The table lists the degree of spin polarisation near the Fermi level and net spin moment per atom of 15 crystals that contain iron, calculated with PBEsol in SIESTA. These calculations start from structures relaxed with PBE. The column for mean atomic mass comes from the formula, not from the calculations.

| crystal | structure | mean atomic mass (u) | degree of spin polarisation (%) | net moment per atom (μB) |
|---|---|---|---|---|
| AlFe | CsCl type | 41.4 | 76.5 | 0.363 |
| LaYFe2O6 | P4/mmm | 43.5 | 57.5 | 0.587 |
| VFeCoSi | F-43m | 48.5 | 82.2 | 0.475 |
| La2MnFeO6 | P4/mmm | 48.5 | 40.9 | 0.670 |
| LaFeO3 | cubic perovskite | 48.6 | 51.3 | 0.652 |
| Fe3Co2Ni | P-3m1 | 57.3 | 75.6 | 2.111 |
| Fe4Co3Ni | P4/mmm | 57.4 | 70.8 | 2.141 |
| FeCo2 | CdI2 type | 57.9 | 67.6 | 1.965 |
| Fe4Co3Pd | P4/mmm | 63.3 | 65.0 | 2.103 |
| Fe2NiRu | P4/mmm | 67.9 | 26.6 | 1.766 |
| Fe4Co3Pt | P4/mmm | 74.4 | 66.3 | 2.117 |
| MnFeNi5Pt | Pmmm | 74.9 | 41.1 | 1.237 |
| Fe5Pt | P-3m1 | 79.1 | 61.8 | 2.285 |
| Fe5Co3Pt2 | P4/mmm | 84.6 | 58.1 | 2.042 |
| Fe2Pd3 | I4/mmm | 86.2 | 73.5 | 1.458 |

No clear trend links the mean atomic mass to the degree of spin polarisation near the Fermi level across these crystals. Similar mean atomic masses do not guarantee similar degrees of spin polarisation near the Fermi level: VFeCoSi has 48.5 u and 82.2 %, LaFeO3 has 48.6 u and 51.3 %.